We calculated the electron affinity, ionisation energy and minimum direct gap of 6 films with (110) faces that contain selenium. The calculations used PBEsol+D3(BJ) and were run in GPAW. Before these calculations, the structures had been relaxed with PBE.

```
crystal         crystal structure                     film  electron affinity (eV)  ionisation energy (eV)  minimum direct gap (eV)
Hg3TeSe2(110)                   –   7 Å, Se at the surface                     4.9                     5.4                     0.51
Cd5Te3Se2(110)                  –  12 Å, Se at the surface                     4.5                     5.5                     0.99
InCuSe2(110)                I-42d                    6.2 Å                     4.4                     5.2                     0.91
GaAgSe2(110)                I-42d                    6.4 Å                     4.2                     5.8                     1.57
ZnSe(110)             zinc blende                   10.1 Å                     4.0                     5.7                     1.69
ZnBeSe2(110)                I-42d                    3.9 Å                     2.8                     6.1                     3.30
```

In general, a larger minimum direct gap goes with a higher ionisation energy. Compare InCuSe2(110) with Hg3TeSe2(110). The minimum direct gap is 0.91 eV for InCuSe2(110) and 0.51 eV for Hg3TeSe2(110). The ionisation energy is 5.2 eV for InCuSe2(110) and 5.4 eV for Hg3TeSe2(110), so it is lower for the crystal with the larger minimum direct gap. The highest ionisation energy belongs to ZnBeSe2(110), at 6.1 eV. The lowest belongs to InCuSe2(110), at 5.2 eV.